### Calculated band gap, effective electron mass, formation energy and mean nearest-neighbour distance of crystals of space group Fm-3m

The table lists the band gap, effective electron mass, formation energy and mean nearest-neighbour distance of 13 crystals of space group Fm-3m, calculated with r2SCAN in VASP.

| crystal | band gap (eV) | electron mass (mₑ) | formation energy (eV/atom) | mean nearest-neighbour distance (Å) |
|---|---|---|---|---|
| K2CaMgF6 | 7.685 | 0.5 | −3.661 | 2.1941 |
| SrCaZr2O6 | 3.874 | 0.5 | −3.524 | 2.2376 |
| Cs2SiCl6 | 3.872 | 0.7 | −1.793 | 2.5454 |
| La2ScGaO6 | 3.576 | 0.6 | −3.347 | 2.1189 |
| Ba2ZnWO6 | 3.401 | 1.5 | −2.734 | 2.1433 |
| Ca6GeO8 | 3.178 | 0.4 | −2.985 | 2.1766 |
| Sr2ZrPbO6 | 3.161 | 0.4 | −2.736 | 2.2483 |
| K2PdF6 | 2.629 | 2.0 | −2.336 | 2.1365 |
| Sr2CaMoO6 | 2.451 | 0.9 | −2.909 | 2.1419 |
| LaScAl2O6 | 2.138 | 0.8 | −3.421 | 2.0062 |
| K2TeI6 | 1.478 | 0.3 | −0.989 | 3.2079 |
| Sr6BiAsN2 | 0.678 | 0.2 | −1.079 | 2.7965 |
| K2SnI6 | 0.299 | 0.2 | −1.114 | 3.1464 |

The effective electron mass tends to fall as the mean nearest-neighbour distance rises. Compare Cs2SiCl6 with Ca6GeO8: the mean nearest-neighbour distance is 2.5454 Å and 2.1766 Å respectively, so Cs2SiCl6 has the larger mean nearest-neighbour distance, yet its effective electron mass is larger (0.7 mₑ against 0.4 mₑ). Likewise, Ba2ZnWO6 and La2ScGaO6 do not follow the pattern. Ba2ZnWO6 has the larger mean nearest-neighbour distance, 2.1433 Å against 2.1189 Å. Its effective electron mass, however, is larger than the one obtained for La2ScGaO6: 1.5 mₑ compared with 0.6 mₑ. With almost equal mean nearest-neighbour distances, 2.1433 Å for Ba2ZnWO6 and 2.1766 Å for Ca6GeO8, the two still differ clearly in effective electron mass (1.5 mₑ, 0.4 mₑ). Of all the entries, K2TeI6 has the largest mean nearest-neighbour distance, at 3.2079 Å. The smallest is that of LaScAl2O6, at 2.0062 Å.